Computed lattice parameter c and maximum atomic spin moment for a set of crystals of space group P2_1

We calculate the lattice parameter c and maximum atomic spin moment of 14 crystals of space group P2_1 with PBE, using the unnamed code, and collect the results in the table below.

\begin{tabular}{lrr}
\hline
crystal & c (Å) & max. spin moment of an atom (μB) \\
\hline
Mn2AlSb & 4.9435 & 2.35 \\
Mn2AlAs & 4.8112 & 2.15 \\
CrAlCoSb & 4.9511 & 2.14 \\
CrAlFeSb & 4.9453 & 2.14 \\
MnCrAlSb & 4.9752 & 2.07 \\
MnFeGe2 & 4.7141 & 1.98 \\
CrAlCuSb & 4.9958 & 1.83 \\
Mn2AlP & 4.6112 & 1.24 \\
Mn2SiGe & 4.6136 & 1.12 \\
InCo2Sb & 5.3248 & 0.82 \\
CoRuSiGe & 4.6999 & 0.81 \\
VP2O7 & 6.8832 & 0.79 \\
Al2CoIr & 4.7431 & 0.52 \\
CrCoSi2 & 4.5642 & 0.44 \\
\hline
\end{tabular}

If you sort by lattice parameter c, the maximum atomic spin moments come out with no clear pattern. The maximum atomic spin moment ranges from 0.44 μB for CrCoSi2 up to 2.35 μB for Mn2AlSb. A similar lattice parameter c does not guarantee a similar maximum atomic spin moment: MnFeGe2 and CoRuSiGe have 4.7141 Å and 4.6999 Å, but 1.98 μB and 0.81 μB. The 3 crystals that contain silicon have a mean maximum atomic spin moment of 0.79 μB. The others average 1.64 μB.